# Calculated maximum atomic spin moment and gap between filled and empty levels of point defects in crystals that contain oxygen

The table lists maximum atomic spin moment and gap between filled and empty levels for 9 point defects in crystals that contain oxygen. All values were calculated with rev-vdW-DF2 in VASP 6.6.1. Before these calculations, the structures had been relaxed with PBE.

```
crystal    crystal structure                                      defect  max. spin moment of an atom (μB)  gap between filled and empty levels (eV)
GeO2                P4_32_12                Ge vacancy, cell of 23 atoms                               0.8                                      1.08
YTaO4                   P2_1            Y interstitial, cell of 25 atoms                               0.3                                      0.18
ZrHfO4                 P-4m2                  Bi-doped, cell of 24 atoms                               0.1                                      0.16
Na2TaNbO6                 C2                                    16.7% Hg                               0.4                                      0.16
Si2GeO6                   C2                                    12.5% Al                               0.2                                      0.02
Al2O3                   R-3c                  Zr-doped, cell of 40 atoms                               0.7                                      0.00
Ti3GeO8                 P2/m  Ti vacancy (site 2 of 2), cell of 47 atoms                               0.0                                      0.00
PbCO4                 I4_1md                Pb vacancy, cell of 23 atoms                               0.5                                      0.00
Ti2MnNiO6                 R3         Ti-on-Mn antisite, cell of 40 atoms                               4.2                                      0.00
```

The maximum atomic spin moment is largest for the Ti-on-Mn antisite in Ti2MnNiO6 (4.2 μB) and smallest for the Ti vacancy in Ti3GeO8 (0.0 μB). Sorting by maximum atomic spin moment gives no clear order in the gap between filled and empty levels.